Density and volume per atom of crystals of space group Imm2 that contain phosphorus

Here are the calculated density and volume per atom of 12 crystals of space group Imm2 that contain phosphorus. Method: SevenNet-0, run in SevenNet 0.13.0.

| crystal | density (g/cm³) | volume per atom (Å³) |
|---|---|---|
| TiVP2 | 4.63 | 14.419 |
| AlGa4PN4 | 4.91 | 13.274 |
| AlGa2As2P | 4.24 | 22.653 |
| Ga3PN2 | 5.00 | 14.830 |
| TaNb5As2P4 | 7.57 | 16.811 |
| Al2GaAsP2 | 3.33 | 21.633 |
| Ga5As4P | 4.88 | 23.108 |
| HfMoP2 | 8.65 | 16.150 |
| P3N5 | 3.55 | 9.516 |
| In3As2P | 5.13 | 28.343 |
| NbVP2 | 5.75 | 14.846 |
| Ga4InP5 | 4.17 | 21.839 |

Knowing the volume per atom of a crystal here does not tell much about its density. To get the density in g/cm³, take the mean atomic mass in u, divide by the volume per atom in Å³, and multiply by 1.6605. The 5 crystals that contain arsenic have a mean volume per atom of 22.510 Å³. For the others, the mean is 14.982 Å³. In volume per atom, P3N5 sits at the bottom with 9.516 Å³. In3As2P sits at the top with 28.343 Å³. Not all of these crystals may be possible to make. Some are known only from calculations.